Nitrogen vacancies in crystals that contain nitrogen: calculated defect formation energy, maximum shift of a host atom and density of states near the Fermi level

The table gives the defect formation energy, maximum shift of a host atom and density of states near the Fermi level calculated for 18 nitrogen vacancies in crystals that contain nitrogen. The calculations were performed with the unnamed code at the PBEsol level.

| crystal | crystal structure | defect | defect formation energy (eV) | max. shift of a host atom (Å) | DOS within 0.4 eV of the Fermi level (states/eV per atom) |
|---|---|---|---|---|---|
| ScN | rock salt | N vacancy, cell of 53 atoms | -0.8 | 0.1 | 0.1 |
| Hf4N3 | I4/mmm | N vacancy (site 2 of 2), cell of 34 atoms | 0.2 | 0.0 | 0.5 |
| AlInSbN | P3m1 | N vacancy, cell of 35 atoms | 0.2 | 0.9 | 0.2 |
| HfMoN2 | P-6m2 | N vacancy, cell of 35 atoms | 0.8 | 0.1 | 0.5 |
| WMoN2 | P3m1 | N vacancy (next to 1 Mo and 3 W), cell of 35 atoms | 1.5 | 0.2 | 0.7 |
| TaWN2 | P-6m2 | N vacancy, cell of 35 atoms | 1.7 | 0.1 | 0.3 |
| Ti4NbN5 | R-3m | N vacancy (site 1 of 3), cell of 39 atoms | 2.1 | 0.1 | 0.4 |
| ZrTiNbN3 | Imm2 | N vacancy (site 1 of 3), cell of 29 atoms | 2.7 | 0.1 | 0.4 |
| Hf2Ti3CN4 | R-3m | N vacancy (next to 6 Ti), cell of 39 atoms | 2.8 | 0.1 | 0.4 |
| Ti2VCN2 | P3m1 | N vacancy (next to 6 Ti), cell of 23 atoms | 2.8 | 0.1 | 0.5 |
| HfTa2Nb3N6 | Amm2 | N vacancy (next to 3 Nb and 3 Ta), cell of 23 atoms | 2.9 | 0.1 | 0.3 |
| ZrTa2Nb3N6 | Cm | N vacancy (next to 3 Nb and 3 Ta), cell of 35 atoms | 2.9 | 0.0 | 0.3 |
| Ca4In2N | I4_1/amd | N vacancy, cell of 27 atoms | 3.0 | 0.2 | 0.4 |
| HfTi4N5 | R-3m | N vacancy (site 1 of 3), cell of 39 atoms | 3.0 | 0.1 | 0.4 |
| Zr3HfTi2N6 | Cm | N vacancy (next to 2 Hf, 2 Ti and 2 Zr), cell of 35 atoms | 3.1 | 0.1 | 0.4 |
| Hf5TaCN5 | P3m1 | N vacancy (site 3 of 5), cell of 35 atoms | 3.2 | 0.1 | 0.3 |
| ZrTiN2 | P4/mmm | N vacancy (next to 2 Ti and 4 Zr), cell of 31 atoms | 3.3 | 0.1 | 0.4 |
| Nb2W2CN3 | Pm | N vacancy (site 1 of 3), cell of 23 atoms | 3.5 | 0.1 | 0.3 |

No consistent trend linking the density of states near the Fermi level to the defect formation energy can be identified from the values listed. For the 4 crystals that contain carbon, the defect formation energy averages 3.1 eV, against 1.9 eV for all other entries.

Neutral defects are assumed throughout, and the pure elements serve as the reservoir with which atoms are exchanged.